# Crystals that contain hafnium compared by minimum optical phonon frequency, Poisson's ratio, bulk modulus and maximum zone-centre phonon frequency without LO shift

For 15 crystals that contain hafnium, the following table gives the minimum optical phonon frequency, Poisson's ratio, bulk modulus and maximum zone-centre phonon frequency without LO shift. All values were calculated with MACE-MPA-0+D3(BJ), using MACE.

```
crystal	structure	min. optical phonon at Γ (cm⁻¹)	Poisson's ratio	bulk modulus (GPa)	max. phonon at Γ, no LO shift (cm⁻¹)
HfSn4S10	C2/m	45.51	0.26	43.4	332
HfTiI8	C2	25.69	0.24	10.4	248
HfIn2GeO7	Cm	73.50	0.34	109.0	882
HfGe2SnO8	I-4	124.18	0.33	208.0	754
ZrHfGe2O8	I-4	147.52	0.31	219.6	743
HfSe2	CdI2 type	121.57	0.17	30.8	212
Hf5SeS9	P3m1	11.28	0.26	43.0	332
HfGeO4	P-42_1m	103.12	0.28	198.3	801
Hf5SiN8	R-3m	51.06	0.32	217.2	746
Hf4Se7S	Cm	23.82	0.19	33.9	290
HfMnIrGe	F-43m	147.11	0.42	192.6	198
HfSi2GeO8	C2	60.08	0.08	16.4	1031
Sr2HfTiO6	Amm2	73.68	0.25	146.5	800
HfO2	I4_1/amd	100.15	0.38	169.1	581
Hf3Se5S	P31m	53.86	0.19	35.5	288
```

There is a tendency for bulk modulus and Poisson's ratio to go together: a higher bulk modulus generally comes with a higher Poisson's ratio. Not every pair fits, however. For ZrHfGe2O8 and HfMnIrGe the bulk modulus is 219.6 GPa and 192.6 GPa, and the Poisson's ratio is 0.31 and 0.42, so the higher bulk modulus here goes with the lower Poisson's ratio. Another counter-example is provided by HfGeO4 and HfIn2GeO7. Of the two, HfGeO4 has the higher bulk modulus (198.3 GPa against 109.0 GPa), but its Poisson's ratio (0.28) is lower than that of HfIn2GeO7 (0.34). The 4 crystals that contain selenium have a mean bulk modulus of 35.8 GPa, the others one of 139.1 GPa. Whether all of these crystals can be made is not something calculations of this sort can settle. Some of them exist only on paper.